### Calculated density and estimated Vickers hardness of crystals of three elements

We calculated the density and estimated Vickers hardness of 15 crystals of three elements with PET-OMAD-S, using UPET, and collected the results in this table. No calculation is needed for the mean atomic mass, since the formula fixes it.

\begin{tabular}{lrrr}
\hline
crystal & density (g/cm³) & estimated Vickers hardness (GPa) & mean atomic mass (u) \\
\hline
GaIn4Sb5 (Imm2) & 5.7 & 3.09 & 114 \\
GaInSb2 (F-43m) & 5.6 & 3.38 & 107 \\
AlIn2Sb3 (Imm2) & 5.3 & 3.41 & 104 \\
AlInAs2 (R3m) & 4.8 & 4.33 & 73 \\
Al3InAs4 (R3m) & 4.3 & 4.79 & 62 \\
Ga3SbAs2 (P3m1) & 5.4 & 5.15 & 80 \\
Al3Ga2As5 (R3m) & 4.3 & 5.54 & 60 \\
Al2AsP (P2\_13) & 3.4 & 6.16 & 40 \\
Ga5AsP4 (I-4m2) & 4.4 & 6.58 & 55 \\
GaIn3N4 (Cm) & 6.8 & 8.77 & 59 \\
Ga2BP3 (I-4m2) & 4.0 & 9.23 & 41 \\
InAlN2 (Pmn2\_1) & 5.5 & 12.49 & 42 \\
GaB4As5 (Cm) & 5.4 & 12.77 & 49 \\
B4AsP3 (Cm) & 3.6 & 19.07 & 26 \\
Si7GeC8 (F-43m) & 3.6 & 25.58 & 23 \\
\hline
\end{tabular}

Among these, Si7GeC8 has the highest estimated Vickers hardness (25.58 GPa) and GaIn4Sb5 has the lowest estimated Vickers hardness (3.09 GPa). On the whole, a higher estimated Vickers hardness goes along with a lower mean atomic mass in this table.

GaB4As5 and Al2AsP go against the trend. With 12.77 GPa against 6.16 GPa, GaB4As5 has the higher estimated Vickers hardness, yet its mean atomic mass of 49 u is higher than the 40 u of Al2AsP. The 4 crystals that contain antimony have a mean estimated Vickers hardness of 3.76 GPa, the others one of 10.48 GPa.